For 10 crystals of three elements, we calculated the minimum direct gaps with LAK in VASP, and the results are collected below. For the structures, we used geometries relaxed with r2SCAN. Unlike the other columns, the mean atomic mass comes straight from the formula rather than from the calculations.

```
crystal,structure,minimum direct gap (eV),mean atomic mass (u)
B3P2N,Imm2,1.75,18.1
ScAl3C3,P6_3/mmc,1.89,23.1
ZrSi2O6,C222,5.38,27.0
TiMnO3,R3c,1.80,30.2
GaAlN2,P3m1,3.47,31.2
Sc4GaN5,I4/m,1.96,32.0
BSi2As,I-42d,0.61,35.5
Si6Ge5C,Cm,0.92,45.3
W3MoO12,Pmm2,0.86,52.5
TlPbI3,Pnma,2.98,158.5
```

In this set, BSi2As has the smallest minimum direct gap, at 0.61 eV, and ZrSi2O6 the largest minimum direct gap, at 5.38 eV. There is no clear trend linking the minimum direct gap to the mean atomic mass in this set.